Crystals of space group R-3m compared by mean nearest-neighbour distances

For 11 crystals of space group R-3m, the table gives the mean nearest-neighbour distances as calculated with PBE in SIESTA 5.4.2. We obtain the mean atomic mass from the formula alone, not from the calculations.

| crystal | mean atomic mass (u) | mean nearest-neighbour distance (Å) |
|---|---|---|
| PbSnS2 | 98 | 2.97 |
| KLuS2 | 70 | 2.84 |
| FeAg | 82 | 2.75 |
| Al3Cu | 36 | 2.67 |
| CaCdI2F2 | 74 | 2.38 |
| FeRuSi4 | 45 | 2.35 |
| YScN2 | 40 | 2.34 |
| ZrTiN2 | 42 | 2.20 |
| Zr2Ti2VN5 | 40 | 2.18 |
| Ca3P2O8 | 24 | 1.74 |
| CaCN2 | 20 | 1.56 |

On the whole, the crystals with the higher mean atomic mass also have the larger mean nearest-neighbour distance. The tendency fails for ZrTiN2 against Al3Cu: the mean atomic mass of ZrTiN2 is higher (42 u versus 36 u), and still its mean nearest-neighbour distance is smaller (2.20 Å versus 2.67 Å). PbSnS2 has the largest mean nearest-neighbour distance in the table, 2.97 Å, and CaCN2 has the smallest mean nearest-neighbour distance, 1.56 Å.